Listed below are the density and Poisson's ratio of 6 crystals that contain selenium, as obtained from calculations at the r2SCAN+D3(BJ) level with the unnamed plane-wave code.

| crystal | density (g/cm³) | Poisson's ratio |
|---|---|---|
| SeCO (R3m) | 2.57 | 0.244 |
| InAgSe2 (I-42d) | 5.72 | 0.390 |
| ZrTeSe (P-3m1) | 5.86 | 0.218 |
| NiSe2 (P6_3mc) | 6.48 | 0.333 |
| Bi2Te2Se (Cm) | 7.46 | 0.268 |
| PtTeSe (P-3m1) | 9.89 | 0.245 |

The Poisson's ratio ranges from 0.218 for ZrTeSe to 0.390 for InAgSe2. Within this set, the density offers no reliable guide to the Poisson's ratio. The 3 crystals that contain tellurium have a mean Poisson's ratio of 0.244, compared with 0.322 for the remaining ones.